A look at density of states near the Fermi level, work function and mean nearest-neighbour distance in films that contain ruthenium

None of the values below were measured. The density of states near the Fermi level, work function and mean nearest-neighbour distance of these 15 films that contain ruthenium were calculated with LDA in Quantum ESPRESSO.

| crystal | crystal structure | film | DOS within 0.2 eV of the Fermi level (states/eV per atom) | work function (eV) | mean nearest-neighbour distance (Å) |
|---|---|---|---|---|---|
| AlRu(110) | – | 12 Å, Al at the surface | 0.889 | 4.986 | 2.5478 |
| NiRu2(111) | – | 13 Å, Ni at the surface | 1.471 | 5.089 | 2.5345 |
| Co4Ru3(100) | C2/m | 4.1 Å | 2.217 | 5.182 | 2.3506 |
| AlGaRu2(110) | – | 8 Å, Ga at the surface | 0.934 | 4.955 | 2.5397 |
| TaRuO4(100) | Cmmm | 12.8 Å | 0.664 | 4.950 | 1.9364 |
| ZrAl2Ru3(110) | – | 12 Å, Zr at the surface | 0.769 | 4.627 | 2.5503 |
| Al2Ru(110) | antifluorite | 10.2 Å | 0.450 | 4.665 | 2.4545 |
| TiAlRu2(110) | – | 8 Å, Ti at the surface | 0.803 | 5.064 | 2.5493 |
| Ru3Mo(0001) | P6_3/mmc | 10.7 Å | 0.933 | 5.011 | 2.5680 |
| RhRu2(111) | – | 13 Å, Rh at the surface | 1.136 | 5.346 | 2.6127 |
| RuReW2(010) | – | 9 Å, Ru at the surface | 1.325 | 5.174 | 2.6048 |
| Al2CoRu(100) | P2_1 | 9.3 Å | 1.232 | 4.699 | 2.3765 |
| Fe4Ni3Ru2(10-10) | – | 10 Å, Ru at the surface | 1.575 | 5.024 | 2.3462 |
| PdRu2(111) | – | 13 Å, Pd at the surface | 1.195 | 5.315 | 2.5943 |
| ZrAlRu2(110) | – | 8 Å, Zr at the surface | 0.744 | 4.603 | 2.5600 |

By and large, the larger the work function, the higher the density of states near the Fermi level. The tendency has exceptions, among them TiAlRu2(110) and Al2CoRu(100). Although the work function of TiAlRu2(110) is larger, at 5.064 eV against 4.699 eV, its density of states near the Fermi level is lower: 0.803 states/eV per atom against 1.232 states/eV per atom. The comparison of RhRu2(111) with Fe4Ni3Ru2(10-10) runs against the trend as well. Although RhRu2(111) has the larger work function (5.346 eV versus 5.024 eV), the density of states near the Fermi level of RhRu2(111), at 1.136 states/eV per atom, is lower than the 1.575 states/eV per atom found for Fe4Ni3Ru2(10-10). RhRu2(111) tops the list for work function with 5.346 eV, while ZrAlRu2(110) comes last with 4.603 eV.